### Formation energy and band gap across crystals that contain lanthanum

For this table we took 11 crystals that contain lanthanum and ran PBEsol calculations in VASP 6.6.1 to get their formation energy and band gap. Mean atomic mass was taken straight from the formula rather than from the calculations.

```
crystal      structure  formation energy (eV/atom)  mean atomic mass (u)  band gap (eV)
La2AlGaO6         C2/m                       −3.13                    47          3.870
La2MnZnO6          R-3                       −2.70                    49          1.750
KLaGeO4         P4/nmm                       −2.42                    45          1.639
LaTaPb2O6         I4/m                       −2.34                    83          1.497
La3AgAu3Sn4         Cm                       −0.76                   145          0.000
La2CoCuO6          R-3                       −2.27                    50          0.000
LaGe              Pnma                       −0.87                   106          0.000
La5Pb3C       P6_3/mcm                       −0.53                   148          0.000
LaGa2BiS6       P4/mmm                       −0.60                    68          0.000
La2SnPbS6       P2_1/c                       −1.24                    80          0.000
La6AlSn         P4/mmm                       −0.36                   122          0.000
```

The highest formation energy in the table belonged to La6AlSn (−0.36 eV/atom), and the lowest formation energy belonged to La2AlGaO6 (−3.13 eV/atom). There was a rough trend the other way round: a higher formation energy tended to come with a smaller band gap. When we split the table, the 5 crystals that contain oxygen averaged a formation energy of −2.57 eV/atom and the rest one of −0.73 eV/atom.